### Table of bulk modulus, elastic constant C11 and Young's modulus for crystals that contain selenium

We calculated the bulk modulus, elastic constant C11 and Young's modulus of 16 crystals that contain selenium with PET-MAD-S 1.6. The calculations were run in UPET 0.3.1. The results are in the table. The mean atomic mass is fixed by the formula. The calculations do not change it.

| crystal | bulk modulus (GPa) | C11 (GPa) | Young's modulus (GPa) | mean atomic mass (u) |
|---|---|---|---|---|
| Hf2SeSCl4 (P4/mmm) | 58 | 120.38 | 78 | 76.2 |
| GaSe (rock salt) | 64 | 98.71 | 70 | 74.3 |
| InCuSe2 (P-4m2) | 59 | 96.53 | 57 | 84.1 |
| ZnHgSeS (R3m) | 57 | 86.05 | 54 | 94.3 |
| MgHgSe2 (P-6m2) | 47 | 81.54 | 37 | 95.7 |
| Cu2HgSiSe4 (I-4) | 62 | 81.42 | 61 | 84.0 |
| MgPbTeSe (R3m) | 46 | 77.75 | 61 | 109.5 |
| Li3TlSe3 (Pm-3m) | 38 | 76.27 | 53 | 66.0 |
| ZnHgSe2 (P3m1) | 52 | 75.13 | 52 | 106.0 |
| MgHgSe2 (P-4m2) | 46 | 72.46 | 42 | 95.7 |
| CaAlGaSe4 (I-4) | 28 | 69.76 | 32 | 64.7 |
| GeSn2Te2Se (P3m1) | 28 | 66.92 | 45 | 107.4 |
| Hg4TeSeS2 (P3m1) | 47 | 65.92 | 38 | 134.1 |
| In4GeSb2Se (I-42m) | 46 | 60.26 | 50 | 106.8 |
| MgHgTeSe (P3m1) | 40 | 55.76 | 32 | 107.9 |
| AlGaCuSe4 (I-4) | 41 | 54.40 | 49 | 68.0 |

The Young's modulus and the elastic constant C11 tend to rise together. A crystal with a higher Young's modulus usually has a higher elastic constant C11 too. The trend does not hold for In4GeSb2Se and MgHgSe2 (P-6m2). In4GeSb2Se has a Young's modulus of 50 GPa and MgHgSe2 (P-6m2) one of 37 GPa. Still, the elastic constant C11 of In4GeSb2Se is lower: 60.26 GPa against 81.54 GPa. These results say nothing about whether the crystals can be made. Some of them exist only on paper.